We look at 7 crystals of 5 elements. Their formation energy and band gap were calculated with PBE. The code was the unnamed code. Note on the mass column: it is taken from the formula, not from the calculations.

```
crystal        structure  formation energy (eV/atom)  mean atomic mass (u)  band gap (eV)
Sr4TaNbAl2O12     I4/mmm                      -2.973                 43.51           0.84
La4Sb2BrClF4        Pmm2                      -2.638                 82.54           0.19
BaNaZrBiO6         F-43m                      -2.166                 55.65           1.21
Cs4NbBiBr4Cl8       C2/m                      -1.562                 79.82           0.53
AlGaCo2Ag2O6        Pmm2                      -1.084                 43.86           0.00
AlGa2In3Te4S4         Pm                      -0.367                 82.11           0.00
Li4Mg2ZnCdAg8       P2/m                      -0.215                 69.82           0.00
```

The formation energy ranges from -2.973 eV/atom for Sr4TaNbAl2O12 to -0.215 eV/atom for Li4Mg2ZnCdAg8. Crystals with a larger band gap mostly have a lower formation energy. Compare BaNaZrBiO6 with Sr4TaNbAl2O12. BaNaZrBiO6 has the larger band gap: 1.21 eV against 0.84 eV. Its formation energy is higher, though: -2.166 eV/atom against -2.973 eV/atom.